The following maximum atomic spin moment, degree of spin polarisation near the Fermi level and density of states near the Fermi level of 6 crystals that contain oxygen come from calculations I ran in GPAW 26.7.0 with PBEsol. Before these calculations, I relaxed all structures with LDA. Unlike the other columns, the mean atomic mass is fixed by the formula.

| crystal | structure | mean atomic mass (u) | max. spin moment of an atom (μB) | degree of spin polarisation (%) | DOS within 0.2 eV of the Fermi level (states/eV per atom) |
|---|---|---|---|---|---|
| FeHO2 | Cmcm | 22.2 | 0.926 | 98 | 0.6 |
| BiFeO3 | R3c | 62.6 | 2.376 | 65 | 0.6 |
| La2AlFeO6 | P4/mmm | 45.7 | 1.117 | 77 | 0.3 |
| AlFeBi2O6 | I4/m | 59.7 | 0.864 | 98 | 0.5 |
| AlRuBi2O6 | I4/m | 64.2 | 0.739 | 77 | 0.5 |
| FeO | rock salt | 35.9 | 3.490 | 62 | 0.7 |

As a rule, a higher degree of spin polarisation near the Fermi level goes with a smaller maximum atomic spin moment here, with some exceptions. FeHO2 goes against this. Its degree of spin polarisation near the Fermi level is higher than that of AlRuBi2O6 (98 % against 77 %), yet its maximum atomic spin moment is larger (0.926 μB against 0.739 μB). The maximum atomic spin moment is largest for FeO and smallest for AlRuBi2O6. Calculations of this kind do not show whether all of these crystals can be made, and some of them exist only on paper.